Change in volume per atom, substitution energy and distance to the site's neighbours of arsenic-doped crystals

Here we look at 13 arsenic-doped crystals. For each one, the change in volume per atom, substitution energy and distance to the site's neighbours were computed with PBE+D3(BJ), using the unnamed plane-wave code, and the results are collected in the table.

| crystal | crystal structure | defect | change in volume (%) | substitution energy (eV) | mean distance to neighbours (Å) |
|---|---|---|---|---|---|
| Hf2SeS3 | P3m1 | As-doped, cell of 24 atoms | −0.652 | 2.7 | 2.6386 |
| W2Mo2Te5Se3 | Pm | As-doped, cell of 24 atoms | −1.855 | 0.4 | 2.5522 |
| ZrHfSe2S2 | P3m1 | As-doped, cell of 24 atoms | −0.897 | 2.6 | 2.6513 |
| WMoSe4 | P-6m2 | As-doped, cell of 24 atoms | −0.940 | 1.5 | 2.5282 |
| WS2 | P6_3/mmc | As-doped, +2.4% biaxial strain in the (0001) plane, cell of 24 atoms | −0.747 | 2.0 | 2.5417 |
| Hf2Te2SeS | Cm | As-doped, cell of 24 atoms | −0.260 | 2.1 | 2.6281 |
| In4Se3S | P3m1 | As-doped, cell of 32 atoms | −0.709 | 1.6 | 2.5986 |
| Zr2Sn2Se5S3 | Cm | As-doped, cell of 24 atoms | −0.501 | 1.6 | 2.7144 |
| Ti3Te2Se4 | P-3m1 | As-doped, cell of 36 atoms | −1.142 | 0.6 | 2.5280 |
| InSbTe2S | R3m | As-doped, cell of 35 atoms | −1.416 | 0.8 | 2.9136 |
| NbW2MoS8 | Pmm2 | As-doped, cell of 48 atoms | 0.026 | 2.0 | 2.5460 |
| Nb2W2Se3S5 | P3m1 | As-doped, cell of 36 atoms | 0.078 | 2.1 | 2.5828 |
| PtSnSe3S | P3m1 | As-doped, cell of 24 atoms | −1.817 | 0.4 | 2.5079 |

Sort the rows by change in volume per atom and the substitution energy mostly climbs along with it, so a larger change in volume per atom usually means a higher substitution energy. As-doped Zr2Sn2Se5S3 and As-doped ZrHfSe2S2 run against this tendency. As-doped Zr2Sn2Se5S3 has the larger change in volume per atom of the two (−0.501 % and −0.897 %), while its substitution energy is lower (1.6 eV and 2.6 eV).

Judging by change in volume per atom alone, you might expect the trend to hold for As-doped NbW2MoS8 and As-doped Hf2SeS3, since As-doped NbW2MoS8 has the larger change in volume per atom (0.026 % against −0.652 %). It does not hold here either: the substitution energy of As-doped NbW2MoS8, 2.0 eV, is lower than the 2.7 eV found for As-doped Hf2SeS3. Averaged over the 3 crystals that contain hafnium, the substitution energy is 2.5 eV, compared with 1.3 eV for the remaining crystals. The defect energies are for neutral defects, with atoms exchanged with the pure elements.